**The minimum direct gap, density and volume per atom of crystals that contain hydrogen**

For 7 crystals that contain hydrogen, the table gives the minimum direct gap, density and volume per atom. The values come from calculations with r2SCAN, carried out in GPAW. Unlike the other columns, the mean atomic mass requires no calculation beyond the formula.

| crystal | structure | minimum direct gap (eV) | density (g/cm³) | mean atomic mass (u) | volume per atom (Å³) |
|---|---|---|---|---|---|
| CuH | wurtzite | 1.7 | 6.73 | 32.28 | 7.966 |
| HgHF | half-Heusler | 1.8 | 9.10 | 73.53 | 13.422 |
| CsH | rock salt | 2.7 | 3.42 | 66.96 | 32.507 |
| CaH2 | rutile | 3.3 | 1.49 | 14.03 | 15.647 |
| CsCaH3 | cubic perovskite | 3.7 | 2.99 | 35.20 | 19.539 |
| BeH2 | rutile | 5.1 | 1.08 | 3.68 | 5.660 |
| MgH2 | rutile | 5.3 | 1.45 | 8.77 | 10.063 |

The density mostly falls as the minimum direct gap rises. HgHF and CuH form an exception. The minimum direct gap of HgHF (1.8 eV) is larger than that of CuH (1.7 eV). Even so, the density of HgHF (9.10 g/cm³) is higher than that of CuH (6.73 g/cm³). A mean minimum direct gap of 4.6 eV holds for the 3 crystals that have the rutile structure. The rest have a mean of 2.5 eV. Among these crystals, MgH2 reaches the largest minimum direct gap. The crystal with the smallest minimum direct gap is CuH.